### Silicon vacancies in crystals that contain germanium: calculated outward shift of the neighbours and maximum shift of a host atom

This table gives the outward shift of the neighbours and maximum shift of a host atom for 9 silicon vacancies in crystals that contain germanium. The values come from calculations with Tersoff, done in LAMMPS.

```
crystal  crystal structure                                                                             defect  mean outward shift of neighbours (Å)  max. shift of a host atom (Å)
Si2Ge                I-4m2                                        Si vacancy (next to 4 Ge), cell of 29 atoms                                  0.13                          0.131
Si2Ge3                 R3m                                         Si vacancy (site 2 of 4), cell of 29 atoms                                  0.16                          0.166
Si15Ge                Amm2                                         Si vacancy (site 7 of 8), cell of 31 atoms                                  0.18                          0.202
SiGe                  Imm2                                         Si vacancy (site 4 of 5), cell of 29 atoms                                  0.18                          0.210
Si5Ge3                Amm2  Si vacancy (site 3 of 4), +1% biaxial strain in the (100) plane, cell of 31 atoms                                  0.19                          0.293
Si5Ge                 Imm2                               Si vacancy (next to 2 Ge and 2 Si), cell of 29 atoms                                 -0.10                          0.530
Si3Ge                 P2/m                               Si vacancy (next to 2 Ge and 2 Si), cell of 31 atoms                                 -0.28                          0.825
Si3Ge7                Imm2                                         Si vacancy (site 1 of 2), cell of 29 atoms                                 -0.43                          1.141
SiGe2                 C2/m                               Si vacancy (next to 2 Ge and 2 Si), cell of 35 atoms                                 -0.59                          2.434
```

At the top of the range in outward shift of the neighbours stands the Si vacancy in Si5Ge3, with 0.19 Å. At the bottom stands the Si vacancy in SiGe2, with -0.59 Å. As a tendency, the maximum shift of a host atom is smaller in crystals whose outward shift of the neighbours is larger. This does not hold for every pair. The Si vacancy in Si5Ge3 and the Si vacancy in Si2Ge go against this tendency. The outward shift of the neighbours of the Si vacancy in Si5Ge3 is larger, 0.19 Å against 0.13 Å. Yet its maximum shift of a host atom is larger, 0.293 Å against 0.131 Å.